Computed maximum zone-centre phonon frequency without LO shift, mean nearest-neighbour distance and Young's modulus for crystals of space group Pm that contain silicon

For 13 crystals of space group Pm that contain silicon, the maximum zone-centre phonon frequency without LO shift, mean nearest-neighbour distance and Young's modulus were calculated with SevenNet-0, using SevenNet 0.13.0, and are collected in the table.

| crystal | max. phonon at Γ, no LO shift (cm⁻¹) | mean nearest-neighbour distance (Å) | Young's modulus (GPa) |
|---|---|---|---|
| Lu2SiGeO7 | 964 | 1.77 | 145.78 |
| Co2NiPtSi4 | 377 | 2.31 | 148.45 |
| CoNi2IrSi4 | 414 | 2.33 | 136.75 |
| Ni3Si2Ge | 401 | 2.35 | 92.63 |
| Co3PdSiGe | 364 | 2.35 | 122.80 |
| CoPtIr2Si4 | 388 | 2.37 | 130.56 |
| CoPdPt2Si4 | 359 | 2.38 | 100.25 |
| CoPtRu2Si4 | 368 | 2.39 | 156.98 |
| Mg3Ni4Si3 | 399 | 2.39 | 102.16 |
| Ni2Pd2SiGe3 | 351 | 2.39 | 75.30 |
| ZrHf2TiSi4 | 363 | 2.57 | 162.29 |
| Zr4Pt3RuSi4 | 337 | 2.58 | 130.21 |
| Zr3HfSi4 | 345 | 2.60 | 154.89 |

Of the listed crystals, ZrHf2TiSi4 has the highest Young's modulus, at 162.29 GPa, and Ni2Pd2SiGe3 the lowest, at 75.30 GPa. No consistent tendency links the mean nearest-neighbour distance to the Young's modulus among the listed crystals.

The mean Young's modulus is 99.45 GPa for the 3 crystals that contain palladium and 136.07 GPa for all others. The crystals Lu2SiGeO7 and Co2NiPtSi4 have nearly the same Young's modulus (145.78 GPa and 148.45 GPa) but clearly different values of mean nearest-neighbour distance (1.77 Å and 2.31 Å).